## Calculated mean nearest-neighbour distance, density and net spin moment per atom for crystals of four elements

The table below gives the mean nearest-neighbour distance, density and net spin moment per atom of 10 crystals of four elements, calculated with PBE in VASP. Do not confuse the mean atomic mass with the calculated values. It is taken from the formula. The volumes here come from PBE, which usually gives values slightly larger than measured. The densities are correspondingly slightly too low.

```
crystal	mean nearest-neighbour distance (Å)	density (g/cm³)	mean atomic mass (u)	net moment per atom (μB)
Hf2TiVS8 (Pm)	2.35	4.409	59.36	0.08
Ca2NbVO6 (P4/mmm)	2.10	4.354	32.00	0.16
K2FeAuH6 (P4/mmm)	1.92	4.497	33.71	0.18
CaZrRu2O6 (R32)	2.05	6.298	42.94	0.20
Sr3CdFe2O6 (C2/m)	2.13	5.549	48.58	0.55
SrCaMn2O6 (P4/mmm)	2.05	5.021	33.36	0.60
DyLuPt2Bi2 (P-4m2)	2.90	12.506	190.93	0.79
Mn2CoNi12Pt (I4/mmm)	2.51	9.625	66.76	1.01
KGdCr2O6 (P4/mmm)	2.05	5.911	39.63	1.10
Gd2ScAlO6 (P4/mmm)	2.06	6.787	48.24	1.40
```

If we sort the table by net spin moment per atom, Gd2ScAlO6 comes out on top with 1.40 μB and Hf2TiVS8 at the bottom with 0.08 μB. In most cases, going to a crystal with a larger net spin moment per atom also brings a higher density. A counterexample is SrCaMn2O6, which has a larger net spin moment per atom than CaZrRu2O6 (0.60 μB against 0.20 μB) and still a density that is lower (5.021 g/cm³ against 6.298 g/cm³). The same thing happens for KGdCr2O6 and DyLuPt2Bi2. Although KGdCr2O6 has the larger net spin moment per atom of the two (1.10 μB compared with 0.79 μB), its density (5.911 g/cm³) is lower than that of DyLuPt2Bi2 (12.506 g/cm³).